Fermi velocity and degree of spin polarisation near the Fermi level for crystals of two elements

The table gives Fermi velocity and degree of spin polarisation near the Fermi level for 15 crystals of two elements, calculated with PW91 in VASP. Geometries come from an earlier relaxation with PBEsol.

| crystal | mean Fermi velocity (×10⁵ m/s) | degree of spin polarisation (%) |
|---|---|---|
| VSe (rock salt) | 1.97 | 81 |
| CrNi3 (Fm-3m) | 1.99 | 26 |
| CrNi3 (P-6m2) | 2.18 | 9 |
| NiCu (Pmmn) | 2.31 | 41 |
| VSe (NiAs type) | 2.41 | 40 |
| CrNi3 (I4/mmm) | 2.43 | 34 |
| CrNi3 (R-3m) | 2.46 | 16 |
| VSe (wurtzite) | 2.57 | 67 |
| NiPd (R-3m) | 2.89 | 76 |
| CoCu (WC type) | 2.99 | 67 |
| FeNi3 (Cu3Au type) | 3.02 | 61 |
| Fe3Pt (Cu3Au type) | 3.07 | 26 |
| CoPd (WC type) | 3.24 | 75 |
| CoRh (WC type) | 3.26 | 0 |
| CoCu3 (Cmmm) | 3.50 | 45 |

Knowing the degree of spin polarisation near the Fermi level of a crystal in this table says little about its Fermi velocity. Taking the 4 crystals that contain chromium, the degree of spin polarisation near the Fermi level averages 21 %, against 53 % for the remainder.